I calculated the density of states near the Fermi level and distance to the site's neighbours of 13 point defects in crystals that contain carbon with PBE in the unnamed plane-wave code, and the results are in the table below.

| crystal | crystal structure | defect | DOS within 0.4 eV of the Fermi level (states/eV per atom) | mean distance to neighbours (Å) |
|---|---|---|---|---|
| ZrHfC2 | R-3m | Y-doped, +1% biaxial strain in the (0001) plane, cell of 32 atoms | 0.17 | 2.43 |
| Ta3CN2 | Amm2 | Hf-doped, cell of 36 atoms | 0.26 | 2.23 |
| Zr3Ta2C5 | R-3m | W-doped, cell of 30 atoms | 0.27 | 2.28 |
| HfTa2C3 | Immm | N-doped, cell of 30 atoms | 0.28 | 2.29 |
| TaSi3Ge2C2 | Pm | 25% B | 0.28 | 1.95 |
| HfTi3C2N2 | Pm | Nb-doped, cell of 32 atoms | 0.32 | 2.18 |
| HfNbCN | R3m | 14.3% Zr | 0.33 | 2.29 |
| Zr4CN3 | Pmmm | Se-doped, cell of 32 atoms | 0.33 | 2.54 |
| MoSiC2 | P3m1 | 5.56% Nb | 0.34 | 2.11 |
| WSiC2 | P3m1 | Ga-doped, cell of 48 atoms | 0.35 | 2.05 |
| Ti3Al2Mo3C4 | P3m1 | 25% Sn | 0.47 | 3.00 |
| TaCrMoC3 | P3m1 | 25% V, +1% biaxial strain in the (0001) plane | 0.52 | 2.17 |
| La6In2CO | P4/mmm | 16.7% Ba | 0.70 | 2.68 |

Of all the crystals here, La6In2CO with 16.7% Ba has the highest density of states near the Fermi level (0.70 states/eV per atom), while Y-doped ZrHfC2 has the lowest (0.17 states/eV per atom). The distance to the site's neighbours does not follow the density of states near the Fermi level in any obvious pattern here. On average, the density of states near the Fermi level is 0.26 states/eV per atom for the 3 crystals that contain zirconium and 0.39 states/eV per atom for the remaining ones.